Minimum optical phonon frequency, bulk modulus, density and longitudinal speed of sound of crystals that contain nickel

Below are the minimum optical phonon frequency, bulk modulus, density and longitudinal speed of sound for 8 crystals that contain nickel. All values were calculated with MACE-MPA-0 using MACE 0.3.16.

```
crystal	min. optical phonon at Γ (cm⁻¹)	bulk modulus (GPa)	density (g/cm³)	longitudinal speed of sound (km/s)
NiRuSi2 (Pmn2_1)	127	190.42	6.9	6.843
CoNiRuSi6 (I4mm)	116	173.48	5.2	6.597
Ni7Pd (Fm-3m)	115	206.65	9.3	5.955
MnFe7Ni5Ir (P4mm)	43	180.22	9.5	5.632
HfTa2NiO8 (P2)	87	170.61	8.5	5.574
Ni6Sn2B (P-62m)	86	145.21	8.8	4.722
SrCaZn5Ni5 (Cmm2)	49	80.20	6.5	4.549
ZnCdFeNi (Pmm2)	81	103.91	8.4	4.225
```

At the top of the range of minimum optical phonon frequency is NiRuSi2 with 127 cm⁻¹. At the bottom is MnFe7Ni5Ir with 43 cm⁻¹. A higher minimum optical phonon frequency mostly goes with a higher longitudinal speed of sound in this table. The tendency does not hold for Ni6Sn2B and MnFe7Ni5Ir: Ni6Sn2B has the higher minimum optical phonon frequency, 86 cm⁻¹ against 43 cm⁻¹, but a lower longitudinal speed of sound, 4.722 km/s against 5.632 km/s.